## Crystals of space group Cm: calculated mean nearest-neighbour distance, density and formation energy

Below are calculated values of the mean nearest-neighbour distance, density and formation energy for 12 crystals of space group Cm, obtained with PBEsol in VASP 6.6.1. The mean atomic mass listed in the table is taken from the formula rather than from the calculations.

```
crystal	mean nearest-neighbour distance (Å)	density (g/cm³)	mean atomic mass (u)	formation energy (eV/atom)
Zn3HgS4	2.35	5.268	65.6	-0.630
SiSn7	2.72	5.448	107.4	0.072
GaIn2N3	2.03	6.727	56.9	-0.176
In5BiSb4	2.83	5.967	127.0	-0.041
Al2In4P3N3	2.17	4.978	54.0	-0.226
Pd8Si5Ge3	2.45	8.354	75.6	-0.571
Al3InCd2O8	1.95	5.695	39.2	-2.168
GaSi11	2.48	3.443	31.6	0.184
HfVSiGe	2.53	8.904	82.5	-0.341
SnPb	2.89	7.108	163.0	0.178
SiGeO4	1.65	2.451	27.5	-2.271
CoNi2RuSi8	2.32	5.243	41.8	-0.492
```

As a rule, though not in every case, the crystals with a higher mean atomic mass are also those with a larger mean nearest-neighbour distance. A counterexample is GaIn2N3, whose mean atomic mass (56.9 u) is higher than that of GaSi11 (31.6 u) but whose mean nearest-neighbour distance (2.03 Å) is smaller than the value for GaSi11 (2.48 Å). The mean nearest-neighbour distance is largest for SnPb (2.89 Å) and smallest for SiGeO4 (1.65 Å).